**Mean nearest-neighbour distance and Fermi velocity of crystals that contain molybdenum: calculated values**

The mean nearest-neighbour distance and Fermi velocity of 10 crystals that contain molybdenum have been calculated with rSCAN, using VASP 6.6.1. The results are collected in the following table.

<table>
<tr><th>crystal</th><th>structure</th><th>mean nearest-neighbour distance (Å)</th><th>mean Fermi velocity (×10⁵ m/s)</th></tr>
<tr><td>TiNiWMo</td><td>F-43m</td><td>2.656</td><td>2.8</td></tr>
<tr><td>VMoC2</td><td>P-3m1</td><td>2.134</td><td>3.0</td></tr>
<tr><td>NbMoCN</td><td>P3m1</td><td>2.204</td><td>3.4</td></tr>
<tr><td>TiMo</td><td>Cmmm</td><td>2.654</td><td>4.7</td></tr>
<tr><td>ReMo3</td><td>P4/mmm</td><td>2.715</td><td>5.6</td></tr>
<tr><td>IrMo</td><td>WC type</td><td>2.742</td><td>6.0</td></tr>
<tr><td>MoN</td><td>WC type</td><td>2.179</td><td>6.5</td></tr>
<tr><td>TaMo</td><td>Cmmm</td><td>2.743</td><td>6.8</td></tr>
<tr><td>TaNbMo2</td><td>P4/mmm</td><td>2.784</td><td>7.4</td></tr>
<tr><td>NbMo</td><td>Cmmm</td><td>2.777</td><td>7.8</td></tr>
</table>

The lowest Fermi velocity was calculated for TiNiWMo and the highest for NbMo, with values of 2.8 ×10⁵ m/s and 7.8 ×10⁵ m/s respectively. Crystals with a larger mean nearest-neighbour distance tend to have a higher Fermi velocity as well. One exception is given by TiNiWMo, whose mean nearest-neighbour distance (2.656 Å) is larger than that of MoN (2.179 Å) while its Fermi velocity (2.8 ×10⁵ m/s) is lower than that of MoN (6.5 ×10⁵ m/s).